Calculations with PET-OMat-S in UPET were carried out for 10 crystals that contain yttrium, and the resulting maximum zone-centre phonon frequency without LO shift, minimum optical phonon frequency and density are collected below.

| crystal | structure | max. phonon at Γ, no LO shift (cm⁻¹) | min. optical phonon at Γ (cm⁻¹) | density (g/cm³) |
|---|---|---|---|---|
| YAlN2 | R3m | 689.7 | 149.23 | 4.130 |
| YSc2AlN4 | Cm | 629.9 | 166.72 | 4.630 |
| YAlGaN3 | Cm | 699.5 | 138.72 | 4.821 |
| Y3Al4N7 | C2/m | 817.5 | 84.56 | 4.846 |
| YInP2 | R-3m | 272.1 | 84.98 | 4.993 |
| YAlN2 | R-3m | 606.9 | 155.57 | 5.173 |
| YGaN2 | P-3m1 | 608.6 | -253.22 | 6.311 |
| Y2AgGe2 | P4/mbm | 231.1 | 46.65 | 6.532 |
| YHf2V | Pmm2 | 160.0 | 44.16 | 9.200 |
| Y3ScAu4 | Im-3m | 157.6 | -25.74 | 10.136 |

Of the crystals listed, Y3ScAu4 has the highest density, at 10.136 g/cm³, and YAlN2 (R3m) the lowest, at 4.130 g/cm³. On the whole, the density is lower where the maximum zone-centre phonon frequency without LO shift is higher, although the tendency is not strict.

One departure from this is found for Y3Al4N7 compared with YAlN2 (R3m). The maximum zone-centre phonon frequency without LO shift is higher for Y3Al4N7 (817.5 cm⁻¹ against 689.7 cm⁻¹), but the density is higher (4.846 g/cm³ against 4.130 g/cm³). Among the 6 crystals that contain nitrogen, the density averages 4.985 g/cm³, against 7.715 g/cm³ among the others.

A negative value in the phonon frequency table is to be read as an imaginary frequency. It shows that the structure cannot be regarded as stable in this form.